Calculated density and degree of spin polarisation near the Fermi level of crystals that contain tin

Listed here are 6 crystals that contain tin together with their density and degree of spin polarisation near the Fermi level, which were computed with PBE using the unnamed code.

```
crystal           density (g/cm³)  degree of spin polarisation (%)
CuSnO2 (Imma)                4.67                            13.52
ZnFeSn8 (C222)               7.26                            14.52
TiSi3SnC3 (P3m1)             4.22                            21.42
Cr2MoSn6 (C222)              8.15                            28.20
TiSnPb3C3 (P3m1)             8.33                            46.47
CoNiSn2 (Pmm2)               8.79                            51.98
```

There is a general tendency for the density to be higher in crystals whose degree of spin polarisation near the Fermi level is higher. This is not without exceptions. TiSi3SnC3, whose degree of spin polarisation near the Fermi level of 21.42 % is higher than that of CuSnO2 (13.52 %), has a density of 4.22 g/cm³, which is lower than the 4.67 g/cm³ of CuSnO2. At one end of the range stands CoNiSn2, whose density of 8.79 g/cm³ is the highest in the table, and at the other end TiSi3SnC3, with 4.22 g/cm³.

The densities here are likely slightly too low, as PBE usually gives volumes slightly larger than measured.